Shear modulus, Poisson's ratio and volume per atom across crystals of space group P4/mmm

For 7 crystals of space group P4/mmm, shear modulus, Poisson's ratio and volume per atom were calculated with SevenNet-0 using SevenNet 0.13.0. The results are tabulated below.

| crystal | shear modulus (GPa) | Poisson's ratio | volume per atom (Å³) |
|---|---|---|---|
| NbMoSi4 | 57.74 | 0.358 | 14.3 |
| SnPb3Te4 | 21.44 | 0.264 | 34.8 |
| CaHf2PbO6 | 82.45 | 0.288 | 14.1 |
| HfWO4 | 75.45 | 0.333 | 10.9 |
| K2ZnCdF6 | 23.98 | 0.320 | 16.1 |
| BaSrTiRuO6 | 72.35 | 0.294 | 12.8 |
| Na2TaNbO6 | 97.06 | 0.279 | 12.8 |

Of the crystals listed, Na2TaNbO6 has the highest shear modulus (97.06 GPa) and SnPb3Te4 the lowest shear modulus (21.44 GPa). A larger volume per atom generally goes with a lower shear modulus in this set. An exception: the volume per atom of CaHf2PbO6 is larger than that of BaSrTiRuO6 (14.1 Å³ against 12.8 Å³), whereas its shear modulus is higher (82.45 GPa against 72.35 GPa). Of the crystals listed, 4 contain oxygen. Their mean shear modulus is 81.83 GPa, compared with 34.39 GPa for the others.